## Table of band gaps for crystals that contain boron

The table lists the band gaps of 12 crystals that contain boron, calculated with PBE in GPAW. All structures come from an earlier relaxation with r2SCAN. No calculation is needed for the mean atomic mass, which the formula fixes.

| crystal | structure | mean atomic mass (u) | band gap (eV) |
|---|---|---|---|
| SrAl2B2O7 | R32 | 22.93 | 4.777 |
| SrTi2B2O7 | R32 | 26.41 | 0.267 |
| AlGa2BN4 | Pm | 29.16 | 2.610 |
| BCl3 | P6_3/m | 29.29 | 1.290 |
| InB2PN2 | P3m1 | 32.57 | 0.384 |
| BSbO4 | P3_121 | 32.76 | 2.578 |
| B6Sb2P3N | P3m1 | 34.61 | 0.000 |
| CoB | Pnma | 34.87 | 0.000 |
| ScNbB2 | Pmc2_1 | 39.87 | 0.000 |
| AlIn2BN4 | Pm | 40.43 | 0.719 |
| TaNbB2 | P-6m2 | 73.87 | 0.000 |
| Ta5B6 | Cmmm | 88.15 | 0.000 |

A mean band gap of 2.702 eV holds for the 3 crystals that contain aluminium, and one of 0.502 eV for the others. Where the band gap is larger, the mean atomic mass is usually lower. BSbO4 runs against this: its band gap is larger than that of SrTi2B2O7 (2.578 eV against 0.267 eV), yet its mean atomic mass is higher (32.76 u against 26.41 u).